# Calculated change in volume per atom and maximum gap near the Fermi level for point defects in crystals that contain magnesium

Using VASP, the change in volume per atom and maximum gap near the Fermi level of the 8 point defects in crystals that contain magnesium collected in this table were computed with PBEsol.

```
crystal     crystal structure                      defect  change in volume (%)  max. gap near the Fermi level (eV)
Mg5ZnO6                  C2/m                      20% Au                   8.8                               0.510
MgZnO2                     Cm  In-doped, cell of 24 atoms                   3.7                               1.028
MgSiAs2                 I-42d  Ga-doped, cell of 32 atoms                   0.7                               1.063
BaMg2P2                 P-3m1                    11.1% Rb                   0.4                               1.147
MgScGaO4                  R3m  Ag-doped, cell of 28 atoms                   2.2                               1.573
MgAl2Se2S2             I4_1md                    12.5% Cl                   1.0                               1.614
MgSe              zinc blende                      3.7% I                   1.0                               2.477
Mg2SiO4                spinel  In-doped, cell of 28 atoms                   6.4                               3.692
```

Across the table, the maximum gap near the Fermi level ranges from 0.510 eV for Mg5ZnO6 with 20% Au to 3.692 eV for In-doped Mg2SiO4. Comparing the change in volume per atom with the maximum gap near the Fermi level across the table reveals no systematic trend.